The workflow computed mean nearest-neighbour distance and bulk modulus for 15 crystals that contain antimony. It used PBEsol as the method and the unnamed code as the program. The results are collected in the following table. The mean atomic mass is not a calculated result. It follows directly from the chemical formula.

| crystal | mean atomic mass (u) | mean nearest-neighbour distance (Å) | bulk modulus (GPa) |
|---|---|---|---|
| SbNO (I2_12_12_1) | 51 | 1.94 | 20.9 |
| SnSb2O6 (R3) | 51 | 2.04 | 44.9 |
| Al4SbAsP2 (Pmm2) | 46 | 2.43 | 73.0 |
| Al2Ga2SbAs2P (P2) | 62 | 2.44 | 68.2 |
| Al2Ga4Sb3P3 (P3m1) | 66 | 2.45 | 62.8 |
| Ga6Sb3As2P (Pm) | 80 | 2.47 | 60.2 |
| AlGa2InSbAs3 (Cm) | 78 | 2.50 | 59.5 |
| AlGaSbAs (P3m1) | 73 | 2.52 | 59.5 |
| GaIn3Sb3N (Pmm2) | 99 | 2.54 | 56.4 |
| AlIn3Sb3As (Amm2) | 101 | 2.69 | 47.2 |
| AlIn2Sb3 (C222_1) | 104 | 2.72 | 46.2 |
| AgSb2 (P2_1/c) | 117 | 2.72 | 49.9 |
| Ca6Ag6SbAsP4 (P-6) | 67 | 2.76 | 72.3 |
| Bi3Sb (Pm) | 187 | 3.02 | 39.9 |
| SrCaSbI (Pmmm) | 94 | 3.16 | 31.0 |

The largest mean nearest-neighbour distance in the table is that of SrCaSbI, 3.16 Å. The smallest is that of SbNO, 1.94 Å. As a rule, the mean nearest-neighbour distance is larger in crystals whose mean atomic mass is higher. GaIn3Sb3N and Ca6Ag6SbAsP4 are an example of an exception. Although the mean atomic mass of GaIn3Sb3N is higher, at 99 u against 67 u, its mean nearest-neighbour distance is smaller, at 2.54 Å against 2.76 Å.